# Density of states near the Fermi level and mean nearest-neighbour distance in crystals that contain ruthenium

The table lists the density of states near the Fermi level and mean nearest-neighbour distance of 14 crystals that contain ruthenium, all calculated with PBEsol in VASP 6.6.1.

```
crystal                DOS within 0.2 eV of the Fermi level (states/eV per atom)  mean nearest-neighbour distance (Å)
TaGaRu2 (Heusler)                                                          0.056                                2.654
RuMoSi (half-Heusler)                                                      0.176                                2.492
Ni2PdRuGe4 (Pm)                                                            0.321                                2.399
Ni2Ru2SiGe3 (Pm)                                                           0.424                                2.370
Al4NiCuRhRu (Pmm2)                                                         0.457                                2.527
Pd3PtRu2Si3 (Amm2)                                                         0.547                                2.408
CoRuSi2 (P4mm)                                                             0.614                                2.319
Ti3Ru2Mo (P4/mmm)                                                          0.686                                2.653
Ti2Ru3MoSi3 (Amm2)                                                         0.758                                2.464
PtRu (P4/nmm)                                                              0.856                                2.644
NiRu3 (P-6m2)                                                              0.953                                2.572
FeNi3PtRu3 (P-4m2)                                                         1.104                                2.531
Ru3Si (Fm-3m)                                                              1.337                                2.581
Co3Ni2Ru3 (Pmm2)                                                           1.342                                2.488
```

Across the table, the density of states near the Fermi level and the mean nearest-neighbour distance vary without a clear pattern between them. The mean nearest-neighbour distance ranges from 2.319 Å for CoRuSi2 to 2.654 Å for TaGaRu2.